Computed substitution energy and gap between filled and empty levels in molybdenum-doped crystals

The following table gives the substitution energy and gap between filled and empty levels of 7 molybdenum-doped crystals. Every value in it was calculated with PBE in CP2K.

```
crystal  crystal structure                                                              defect  substitution energy (eV)  gap between filled and empty levels (eV)
WTeO6                  R-3  Mo-doped, +1% biaxial strain in the (0001) plane, cell of 32 atoms                     1.603                                      1.37
TaNbO5                  Cm                                          Mo-doped, cell of 28 atoms                     2.974                                      0.43
NbVO5                 Pnma                                          Mo-doped, cell of 28 atoms                     1.678                                      0.00
TaNb2N3                 Cm                                          Mo-doped, cell of 36 atoms                     1.635                                      0.00
KNbF6             P4_2/mcm                                          Mo-doped, cell of 32 atoms                     3.946                                      0.22
WO3                   Im-3                                          Mo-doped, cell of 32 atoms                     1.676                                      0.43
TiZn             CsCl type                                          Mo-doped, cell of 32 atoms                     1.149                                      0.00
```

Here gap between filled and empty levels and substitution energy do not follow each other in any obvious way. At one end of the range in substitution energy stands Mo-doped KNbF6 with 3.946 eV, at the other Mo-doped TiZn with 1.149 eV. Splitting the table into the 4 crystals that contain niobium and the rest, I find mean values of substitution energy of 2.558 eV and 1.476 eV. The defects are neutral, and their energies are for atoms exchanged with the pure elements.